### Crystals that contain nickel: formation energy, Fermi velocity and density of states near the Fermi level

Below are the calculated formation energy, Fermi velocity and density of states near the Fermi level of 11 crystals that contain nickel. The calculations used optB88-vdW as implemented in VASP.

\begin{tabular}{lrrrr}
\hline
crystal & structure & formation energy (eV/atom) & mean Fermi velocity (×10⁵ m/s) & DOS within 0.2 eV of the Fermi level (states/eV per atom) \\
\hline
NiS & NiAs type & -0.43 & 3.271 & 0.69 \\
NiSe & NiAs type & -0.25 & 3.986 & 0.67 \\
NiPtRu2 & P2/m & 0.11 & 3.019 & 1.56 \\
AlNiCu2 & P2/m & -0.25 & 5.472 & 0.43 \\
NiMo & Pmma & -0.04 & 3.176 & 0.93 \\
Fe2NiPt & P2/m & -0.06 & 3.079 & 0.90 \\
NiPtMo2 & P2/m & 0.01 & 4.395 & 1.06 \\
NiPdSi2 & Pmm2 & -0.33 & 6.170 & 0.30 \\
LiAl2Ni & Heusler & -0.49 & 9.420 & 0.25 \\
NiW & Pmma & 0.02 & 3.835 & 0.78 \\
NiRuSi2 & P4mm & -0.37 & 2.523 & 0.48 \\
\hline
\end{tabular}

As a rule, though not without exceptions, the density of states near the Fermi level is higher for crystals whose formation energy is higher. The tendency does not hold for AlNiCu2 and NiS. Although the formation energy of AlNiCu2 is higher (-0.25 eV/atom compared with -0.43 eV/atom), its density of states near the Fermi level of 0.43 states/eV per atom is lower than the 0.69 states/eV per atom of NiS. The 3 crystals that contain platinum have a mean formation energy of 0.02 eV/atom, compared with -0.27 eV/atom for the others. The highest formation energy in the table belongs to NiPtRu2 (0.11 eV/atom), the lowest to LiAl2Ni (-0.49 eV/atom).